**Calculated maximum atomic spin moment, distance to the site's neighbours and density of states near the Fermi level for point defects in crystals that contain cobalt**

Here are 16 point defects in crystals that contain cobalt with their maximum atomic spin moment, distance to the site's neighbours and density of states near the Fermi level, calculated with PBEsol using VASP.

| crystal | crystal structure | defect | max. spin moment of an atom (μB) | mean distance to neighbours (Å) | DOS within 0.4 eV of the Fermi level (states/eV per atom) |
|---|---|---|---|---|---|
| Mg4CoO5 | R-3m | 6.67% N | 2.6 | 2.03 | 0.3 |
| Ti2NbAlCo8 | Pmm2 | Ni-doped, cell of 24 atoms | 0.0 | 2.33 | 1.3 |
| TaNbCo4 | F-43m | Ni-doped, cell of 24 atoms | 0.0 | 2.35 | 1.4 |
| Co3NiSi4 | P4/mmm | 16.7% Fe | 1.0 | 2.40 | 0.6 |
| YCo5 | P6/mmm | 6.67% Zn | 1.4 | 2.43 | 1.3 |
| Fe2Co3Ni3 | P4mm | 16.7% Zn | 2.6 | 2.49 | 0.9 |
| CoCu | R-3m | 25% Al | 1.2 | 2.51 | 0.8 |
| Fe2CoNi | P4/mmm | 25% Ga | 2.4 | 2.51 | 1.0 |
| Co7Rh3 | P3m1 | 14.3% Fe | 2.5 | 2.52 | 1.3 |
| Co | hcp | 2.78% Au | 1.6 | 2.53 | 1.0 |
| Co2Ir | P-3m1 | 25% Ni, −0.8% biaxial strain in the (0001) plane | 1.7 | 2.55 | 1.1 |
| Co2Pd | Immm | 25% Ni | 1.8 | 2.56 | 1.1 |
| Fe2Co3Pt3 | P-4m2 | 25% Cu | 2.9 | 2.58 | 1.0 |
| CoCuPt | P3m1 | 25% Ru | 1.8 | 2.62 | 1.0 |
| CoS | NiAs type | Bi-doped, cell of 36 atoms | 0.3 | 2.63 | 0.9 |
| Al2CoRh | P4/mmm | 25% Pd | 0.4 | 2.73 | 0.4 |

In terms of distance to the site's neighbours, the range runs from 2.03 Å for Mg4CoO5 with 6.67% N up to 2.73 Å for Al2CoRh with 25% Pd. I can't see any clear relation between the density of states near the Fermi level and the distance to the site's neighbours in this table.